Each row is one of 14 point defects in crystals that contain selenium. The change in volume per atom and distance to the site's neighbours come from calculations with PBE+D3(BJ). The program was VASP.

| crystal | crystal structure | defect | change in volume (%) | mean distance to neighbours (Å) |
|---|---|---|---|---|
| ReMo3Se8 | Pmm2 | Bi-doped, cell of 24 atoms | 4.7 | 2.761 |
| Pt3Te2Se4 | P3m1 | Nb-doped, cell of 36 atoms | 1.7 | 2.692 |
| ZrSe2 | CdI2 type | Te-doped, cell of 27 atoms | 1.3 | 2.883 |
| W2Se3S | P3m1 | 16.7% Br | 1.0 | 2.707 |
| GaInSe2 | R3m | 7.14% Sb | 0.7 | 2.765 |
| BiSbTe2Se | R3m | 12.5% I, +1.5% biaxial strain in the (0001) plane | 0.7 | 3.195 |
| TaMoSe2S2 | P3m1 | 25% Cl, −1.5% biaxial strain in the (0001) plane | 0.4 | 2.546 |
| VMoSe2S2 | P-6m2 | W-doped, +2.4% biaxial strain in the (0001) plane, cell of 24 atoms | 0.1 | 2.429 |
| Hf4Te3Se3S2 | P3m1 | Zr-doped, cell of 36 atoms | 0.0 | 2.779 |
| ZrTiSe4 | P2/m | La-doped, +2.4% biaxial strain in the (100) plane, cell of 24 atoms | -0.1 | 2.893 |
| Mo4Se3S5 | Pm | 10% Cl | -0.2 | 2.497 |
| Al2SeS | R3m | P-doped, cell of 32 atoms | -0.5 | 2.321 |
| BiAsTe2Se | R3m | 14.3% P | -1.2 | 2.816 |
| Bi2Sb2Te5Se | P-1 | Mg-doped, cell of 30 atoms | -2.4 | 2.929 |

The change in volume per atom says little about the distance to the site's neighbours here. The two do not follow each other in any clear way. The largest distance to the site's neighbours belongs to BiSbTe2Se with 12.5% I, with 3.195 Å. The smallest distance to the site's neighbours belongs to P-doped Al2SeS, with 2.321 Å.